# Table of Poisson's ratio, volume per atom, Young's modulus and bulk modulus for crystals of space group P-3m1 that contain oxygen

The table lists the calculated Poisson's ratio, volume per atom, Young's modulus and bulk modulus of 14 crystals of space group P-3m1 that contain oxygen, obtained with MACE-MPA-0 in MACE.

| crystal | Poisson's ratio | volume per atom (Å³) | Young's modulus (GPa) | bulk modulus (GPa) |
|---|---|---|---|---|
| BaSr2Ti3O9 | 0.245 | 12.6 | 265.50 | 174 |
| BaSr2Sn3O9 | 0.255 | 14.1 | 200.80 | 137 |
| Ba3Zr2HfO9 | 0.256 | 15.2 | 223.67 | 153 |
| Ba3Zr2TiO9 | 0.261 | 14.6 | 219.36 | 153 |
| ReW2O9 | 0.270 | 14.1 | 281.99 | 204 |
| Sr3TaNb2O9 | 0.311 | 13.5 | 197.46 | 174 |
| AlGa3Ag4O8 | 0.320 | 12.3 | 154.99 | 143 |
| ScAlCu2O4 | 0.337 | 11.8 | 132.32 | 136 |
| LuIn2BiO6 | 0.338 | 14.8 | 138.12 | 142 |
| MgHfAl2O6 | 0.338 | 10.7 | 166.00 | 171 |
| Y2O3 | 0.352 | 13.9 | 126.69 | 143 |
| Y2CuAgO4 | 0.363 | 16.6 | 86.59 | 105 |
| ScTlCu2O4 | 0.388 | 14.5 | 77.03 | 114 |
| LaYAl2O6 | 0.389 | 12.9 | 98.52 | 148 |

- The Young's modulus is highest for ReW2O9 (281.99 GPa) and lowest for ScTlCu2O4 (77.03 GPa).
- A higher Poisson's ratio mostly goes with a lower Young's modulus.
- One exception is ReW2O9, whose Poisson's ratio (0.270) is higher than that of BaSr2Sn3O9 (0.255) while its Young's modulus (281.99 GPa) is higher than that of BaSr2Sn3O9 (200.80 GPa).
- For the 3 crystals that contain copper, the mean Young's modulus is 98.65 GPa, compared with 188.46 GPa for the rest.